Computed Fermi velocity, density of states near the Fermi level and formation energy for crystals of space group P3m1 that contain tin

What follows is a table of 10 crystals of space group P3m1 that contain tin with their Fermi velocity, density of states near the Fermi level and formation energy, each value calculated with r2SCAN in GPAW 26.7.0.

| crystal | mean Fermi velocity (×10⁵ m/s) | DOS within 0.2 eV of the Fermi level (states/eV per atom) | formation energy (eV/atom) |
|---|---|---|---|
| TiGeSnC | 2.82 | 0.66 | 0.4700 |
| HfGeSnC | 3.59 | 0.47 | 0.4234 |
| NbGeSnC | 3.98 | 0.61 | 0.6237 |
| SiGeSn2 | 4.26 | 0.20 | 0.2061 |
| GeSnPbC | 6.25 | 0.54 | 0.7679 |
| CuAuSnBi | 8.47 | 0.42 | -0.0048 |
| CuAgSnBi | 8.99 | 0.36 | 0.0902 |
| CuAgAuSn | 9.43 | 0.37 | 0.0739 |
| GeSn | 10.23 | 0.47 | 0.0925 |
| InAgSn | 10.70 | 0.36 | 0.0853 |

The highest formation energy belongs to GeSnPbC and the lowest formation energy belongs to CuAuSnBi, with values of 0.7679 eV/atom and -0.0048 eV/atom. The Fermi velocity and the formation energy broadly run against each other here, so that a higher Fermi velocity usually comes with a lower formation energy. GeSnPbC and HfGeSnC go against the trend. With a Fermi velocity of 6.25 ×10⁵ m/s, GeSnPbC lies above HfGeSnC at 3.59 ×10⁵ m/s, while its formation energy is higher, at 0.7679 eV/atom against 0.4234 eV/atom. GeSn is likewise out of line when set next to CuAuSnBi. It has the higher Fermi velocity of the two (10.23 ×10⁵ m/s, against 8.47 ×10⁵ m/s for CuAuSnBi), while its formation energy of 0.0925 eV/atom is higher than the -0.0048 eV/atom found for CuAuSnBi. Among the crystals that contain carbon, of which there are 4, the mean formation energy comes to 0.5713 eV/atom. The other crystals have a mean of 0.0905 eV/atom.